The table below lists 14 crystals of space group Pm with their mean nearest-neighbour distance and Young's modulus, all calculated with PET-OMat-S in UPET.

```
crystal,mean nearest-neighbour distance (Å),Young's modulus (GPa)
HfTi2Ni2Si3,2.392,130
Nb2CoCu,2.619,169
SiGe,2.402,126
PtIrSi2,2.420,229
In2Ni4CuAg,2.590,113
Ti2NiIrSi4,2.419,136
YAlIn2N4,2.056,135
Ta2CrMoP4,2.451,208
Nb2FeCoS2,2.337,96
Al3Ga3Sb4As2,2.587,76
Mg3Zn2Cd3Te8,2.760,37
NiPdIr2Ge4,2.459,156
IrRu3Si4,2.439,280
PtIr3Si3Ge,2.432,212
```

Of all entries, Mg3Zn2Cd3Te8 has the largest mean nearest-neighbour distance (2.760 Å), while the mean nearest-neighbour distance of YAlIn2N4 is smallest (2.056 Å). In this table the mean nearest-neighbour distance and the Young's modulus show no clear relation. A close match in mean nearest-neighbour distance does not mean a close Young's modulus. NiPdIr2Ge4 and IrRu3Si4 have 2.459 Å and 2.439 Å, but 156 GPa and 280 GPa.